## Table of band gap, ionisation energy and electron affinity for films that contain gallium

The table lists the band gap, ionisation energy and electron affinity of 11 films that contain gallium, calculated with HSE06@PBE in GPAW 26.7.0. The calculations start from structures that had already been relaxed with PBE.

```
crystal             crystal structure                     film  band gap (eV)  ionisation energy (eV)  electron affinity (eV)
Ga2SbAs(110)                        –   9 Å, As at the surface           0.99                     5.0                    4.02
Al10Ga5Sb6As9(100)                  –  10 Å, Sb at the surface           0.95                     5.0                    4.06
GaBAs2(11-20)                     R3m                   11.2 Å           0.95                     5.0                    4.08
GaAs(11-20)                  wurtzite                   12.2 Å           1.55                     5.4                    3.80
GaBP2(11-20)                     P3m1                    7.1 Å           1.66                     5.6                    3.90
Ga5AsP4(100)                     Imm2                    5.9 Å           1.07                     5.7                    4.68
CsRbGa2S4(100)                     C2                   17.7 Å           3.60                     5.8                    2.20
Al2Ga3AsP4(100)                  Imm2                    7.9 Å           2.02                     5.9                    3.86
GaAlP2(010)                    Pmc2_1                   13.4 Å           2.11                     5.9                    3.82
GaInN2(010)                    Pmc2_1                    5.9 Å           1.73                     6.0                    4.27
LiGaS2(110)                     I-42d                    8.0 Å           3.85                     7.1                    3.28
```

Of all entries, the largest electron affinity belongs to Ga5AsP4(100) (4.68 eV) and the smallest electron affinity to CsRbGa2S4(100) (2.20 eV). In most pairs of crystals, the one whose electron affinity is larger has the smaller band gap.

One departure from the trend concerns GaInN2(010) and Ga2SbAs(110). The electron affinity is 4.27 eV for GaInN2(010) and 4.02 eV for Ga2SbAs(110), while the band gap is 1.73 eV and 0.99 eV respectively, so the band gap of GaInN2(010) is larger. The 6 crystals that contain arsenic have a mean electron affinity of 4.08 eV. For the others, the mean is 3.49 eV.